# A table of volume per atom and shear modulus for crystals of four elements

The following table gives 11 crystals of four elements together with their volume per atom and shear modulus, as obtained from PET-MAD-S 1.6 calculations run in UPET 0.3.1.

| crystal | structure | volume per atom (Å³) | shear modulus (GPa) |
|---|---|---|---|
| Ta2Nb2CN3 | Cm | 11.0 | 131 |
| Al2Ga3InN6 | P31m | 11.6 | 106 |
| AlGaBN3 | P3m1 | 9.2 | 101 |
| Si2Ge3PbN8 | C2 | 11.5 | 100 |
| AlGaIn2N4 | Pm | 13.2 | 79 |
| Zn2Be2SeS3 | P3m1 | 17.7 | 43 |
| Ga4InAsP4 | R3m | 21.8 | 43 |
| Al2Ga2InAs5 | R3m | 23.9 | 37 |
| GaIn2AsP2 | P-3m1 | 20.1 | 17 |
| MgCd3Se2S2 | Cm | 26.3 | 16 |
| MgHfCu2Te4 | I-4 | 29.8 | 11 |

The volume per atom runs against the shear modulus here. In most pairs of crystals, the one with the higher shear modulus has the smaller volume per atom. Look at Ta2Nb2CN3 and AlGaBN3 to see that the rule is not strict: Ta2Nb2CN3 has a higher shear modulus (131 GPa against 101 GPa), but a larger volume per atom (11.0 Å³ against 9.2 Å³). Taking the mean shear modulus of the 5 crystals that contain nitrogen gives 103 GPa, and the same mean for all the others gives 28 GPa.